For a first look at films with (010) faces that contain nitrogen, the table shows the ionisation energy, minimum direct gap and electron affinity of 7 of them, as calculated with MS2 in VASP. Keep in mind that the structures were first relaxed with PBEsol, and only then were the values calculated with another method.

| crystal | crystal structure | film | ionisation energy (eV) | minimum direct gap (eV) | electron affinity (eV) |
|---|---|---|---|---|---|
| K4C4S3N4O(010) | – | 13 Å, O at the surface | 5.79 | 4.78 | 1.0 |
| KCSN(010) | – | 13 Å, S at the surface | 6.10 | 4.69 | 1.5 |
| K4SeC4S3N4(010) | – | 13 Å, Se at the surface | 6.06 | 4.48 | 1.6 |
| K4TeC4S3N4(010) | – | 13 Å, Te at the surface | 5.73 | 4.06 | 1.7 |
| B4PN3(010) | Cm | 4.1 Å | 6.26 | 2.03 | 4.3 |
| Ge2SiN4(010) | P2_1/m | 7.6 Å | 6.03 | 1.17 | 4.9 |
| Al2In3As4N(010) | R3m | 8.1 Å | 5.28 | 0.92 | 4.4 |

Of all the crystals in the table, K4C4S3N4O(010) has the largest minimum direct gap, 4.78 eV, and Al2In3As4N(010) has the smallest, 0.92 eV. There is a tendency here: a larger minimum direct gap usually goes along with a smaller electron affinity. Here is one case that does not fit: the minimum direct gap is 1.17 eV for Ge2SiN4(010) and 0.92 eV for Al2In3As4N(010), while the electron affinity is 4.9 eV for Ge2SiN4(010) and 4.4 eV for Al2In3As4N(010), so Ge2SiN4(010) has the larger electron affinity of the two.